Listed below are the volume per atom and elastic constant C11 of 12 crystals that contain hafnium. The numbers come from calculations with MACE-MPA-0 as the method and MACE 0.3.16 as the code.

| crystal | structure | volume per atom (Å³) | C11 (GPa) |
|---|---|---|---|
| Ba3Hf2SnO9 | P4/mmm | 14.80 | 280 |
| HfSi2SnO8 | I-4m2 | 10.99 | 361 |
| BaSrHfVO6 | F-43m | 13.44 | 163 |
| Hf2NbCN2 | I4mm | 11.67 | 490 |
| Hf3Si3N8 | R3 | 11.60 | 251 |
| ZrHfVN3 | P-3m1 | 10.88 | 400 |
| Hf5GeN8 | F-43m | 12.74 | 305 |
| HfNb4N5 | I4/mmm | 11.20 | 472 |
| HfAg2PbO4 | P-3m1 | 16.23 | 140 |
| HfTaC2 | P4/mmm | 11.79 | 634 |
| Hf4TeS7 | R3m | 24.37 | 67 |
| HfTiV2Si4 | R3m | 15.06 | 174 |

Of all crystals in the table, Hf4TeS7 has the largest volume per atom, at 24.37 Å³, and ZrHfVN3 the smallest, at 10.88 Å³. In most pairs of crystals, the one with the higher elastic constant C11 has the smaller volume per atom. HfTaC2 and HfSi2SnO8 go against this tendency: HfTaC2 has the higher elastic constant C11 (634 GPa against 361 GPa), yet its volume per atom is larger, 11.79 Å³ against 10.99 Å³. For the 5 crystals that contain nitrogen, the volume per atom averages 11.62 Å³. The others average 15.24 Å³. Calculations of this kind do not show whether all of these crystals can be made, and some of them exist only on paper.